The table below lists outward shift of the neighbours and maximum shift of a host atom for 8 point defects in crystals that contain zinc, calculated with PBE in VASP 6.6.1.

```
crystal     crystal structure                                              defect  mean outward shift of neighbours (Å)  max. shift of a host atom (Å)
BaZnAsF                P4/nmm                        Zn vacancy, cell of 31 atoms                                -0.005                          0.120
Mg5Zn3O8                 C2/m   Mg-on-Zn antisite (site 1 of 2), cell of 32 atoms                                -0.030                          0.033
HfZn2             cubic Laves                        Zn vacancy, cell of 23 atoms                                -0.083                          0.088
ZnPd3                P6_3/mmc                        Pd vacancy, cell of 23 atoms                                -0.042                          0.133
Zn8Cu5                  I-43m  Cu-on-Zn antisite (11-fold site), cell of 26 atoms                                -0.026                          0.077
Zn4TeSe3                P-43m                        Zn vacancy, cell of 31 atoms                                -0.120                          0.284
Mg3Zn2CdO6               P3m1   Zn-on-Mg antisite (site 2 of 3), cell of 36 atoms                                 0.016                          0.020
MnZn                CsCl type                        Zn vacancy, cell of 31 atoms                                -0.123                          0.123
```

On the whole, the maximum shift of a host atom falls as the outward shift of the neighbours rises: where the outward shift of the neighbours is larger, the maximum shift of a host atom is mostly smaller. For the Zn vacancy in BaZnAsF and the Mg-on-Zn antisite in Mg5Zn3O8 the order is different: the Zn vacancy in BaZnAsF has the larger outward shift of the neighbours (-0.005 Å versus -0.030 Å), while its maximum shift of a host atom (0.120 Å) is larger than that of the Mg-on-Zn antisite in Mg5Zn3O8 (0.033 Å). Of all entries, the Zn vacancy in Zn4TeSe3 shows the largest maximum shift of a host atom (0.284 Å) and the Zn-on-Mg antisite in Mg3Zn2CdO6 the smallest (0.020 Å).